Table of formation energy, density of states near the Fermi level and mean nearest-neighbour distance for crystals that contain indium

Values of formation energy, density of states near the Fermi level and mean nearest-neighbour distance for 12 crystals that contain indium. They were calculated in VASP with PBEsol. The mean atomic mass is given for reference. It follows directly from the formula.

```
crystal     structure  formation energy (eV/atom)  mean atomic mass (u)  DOS within 0.2 eV of the Fermi level (states/eV per atom)  mean nearest-neighbour distance (Å)
InBAsN            R3m                     -0.1291                    54                                                        0.0                                 1.83
InBPN              Cm                      0.0401                    43                                                        0.2                                 1.85
ZnIn2O4        I4/mmm                     -1.1100                    51                                                        0.1                                 1.97
Zn2GaInNi4       Pmmm                     -0.2547                    69                                                        0.5                                 2.49
InNiSb2         P-4m2                      0.0875                   104                                                        0.5                                 2.54
Li2InAg       Heusler                     -0.2638                    59                                                        0.3                                 2.77
In2CuRh        P4/mmm                     -0.1626                    99                                                        0.5                                 2.77
SrIn2Pt          Cmcm                     -0.6917                   128                                                        0.4                                 2.85
LiInPtPb        F-43m                     -0.3332                   131                                                        0.3                                 2.91
Zr2In3Au3        Amm2                     -0.3667                   140                                                        0.5                                 2.91
GaIn2Sb3        P-3m1                      0.0195                   111                                                        0.6                                 2.93
InAg2Sn        P4/mmm                      0.0287                   112                                                        0.3                                 3.05
```

The mean nearest-neighbour distance follows the mean atomic mass in most cases. A higher mean atomic mass tends to mean a larger mean nearest-neighbour distance. Compare Zr2In3Au3 with InAg2Sn. Zr2In3Au3 has the higher mean atomic mass (140 u against 112 u), but its mean nearest-neighbour distance is smaller (2.91 Å against 3.05 Å). For mean nearest-neighbour distance, the top value is 3.05 Å, for InAg2Sn. The bottom value is 1.83 Å, for InBAsN.